The table below lists the Young's modulus, bulk modulus, mean nearest-neighbour distance and maximum zone-centre phonon frequency without LO shift of 12 crystals that contain silicon, calculated with SevenNet-0 in SevenNet 0.13.0.

```
crystal              Young's modulus (GPa)  bulk modulus (GPa)  mean nearest-neighbour distance (Å)  max. phonon at Γ, no LO shift (cm⁻¹)
HfSi2C3 (P3m1)                      156.53              195.95                                1.944                                   835
TiSiSn2O8 (Cmm2)                    260.74              195.89                                1.902                                   775
Co3Ni4PtSi4 (Pm)                    118.51              189.81                                2.324                                   374
NbMoSi4 (P4/mmm)                    156.87              184.57                                2.651                                   330
Ti2CoPtSi2 (P2_1/m)                 127.52              180.19                                2.419                                   379
NiPdRu2Si4 (Pm)                     145.34              180.02                                2.415                                   360
ZrVIrSi2 (I-4m2)                     82.80              176.46                                2.483                                   497
LaZrFe4Si4 (C2/m)                   149.68              155.23                                2.395                                   425
Mg4SiSnO8 (C2/m)                    178.50              142.56                                1.918                                   669
ZrNbSi4 (P2/c)                      136.06              138.01                                2.613                                   337
Ba6SiGeI4 (Fdd2)                     21.25               25.47                                3.397                                   214
SiO2 (P4_12_12)                      67.28               16.50                                1.624                                  1168
```

No crystal here exceeds Ba6SiGeI4 in mean nearest-neighbour distance, and none falls below SiO2, whose value of 1.624 Å compares with 3.397 Å for Ba6SiGeI4. On the whole, the mean nearest-neighbour distance runs against the maximum zone-centre phonon frequency without LO shift. Where the maximum zone-centre phonon frequency without LO shift is higher, the mean nearest-neighbour distance is usually smaller. Not every pair follows it, however. For ZrVIrSi2 the maximum zone-centre phonon frequency without LO shift is 497 cm⁻¹ and for Co3Ni4PtSi4 it is 374 cm⁻¹, so ZrVIrSi2 has the higher maximum zone-centre phonon frequency without LO shift, but its mean nearest-neighbour distance of 2.483 Å is larger than the 2.324 Å found for Co3Ni4PtSi4.